Listed below are 8 crystals that contain gallium together with their density and formation energy. These values were obtained from r2SCAN+rVV10 calculations in VASP.

<table>
<tr><th>crystal</th><th>density (g/cm³)</th><th>formation energy (eV/atom)</th></tr>
<tr><td>YGa2BN4 (P3m1)</td><td>5.7</td><td>−0.580</td></tr>
<tr><td>Al2GaAs3 (Imm2)</td><td>4.3</td><td>−0.546</td></tr>
<tr><td>Al2GaP3 (Imm2)</td><td>3.0</td><td>−0.654</td></tr>
<tr><td>Al2GaBi3 (Imm2)</td><td>6.5</td><td>0.025</td></tr>
<tr><td>Ga2TeSe (P3m1)</td><td>5.2</td><td>−0.510</td></tr>
<tr><td>Ga2Fe2Se5 (P-3m1)</td><td>5.4</td><td>−0.437</td></tr>
<tr><td>Al2GaAsP2 (P3m1)</td><td>3.4</td><td>−0.609</td></tr>
<tr><td>Al2GaSb3 (Imm2)</td><td>4.7</td><td>−0.213</td></tr>
</table>

A tendency is apparent: where the density is higher, the formation energy is usually higher as well. The tendency is not followed by YGa2BN4 and Al2GaSb3. Here YGa2BN4 has the higher density, 5.7 g/cm³ compared with 4.7 g/cm³, while its formation energy of −0.580 eV/atom is lower than the value of −0.213 eV/atom for Al2GaSb3.

Separating the 5 crystals that contain aluminium from the rest gives mean densities of 4.4 g/cm³ and 5.4 g/cm³, respectively. Of the crystals in the table, Al2GaBi3 has the highest density, at 6.5 g/cm³, and Al2GaP3 has the lowest, at 3.0 g/cm³.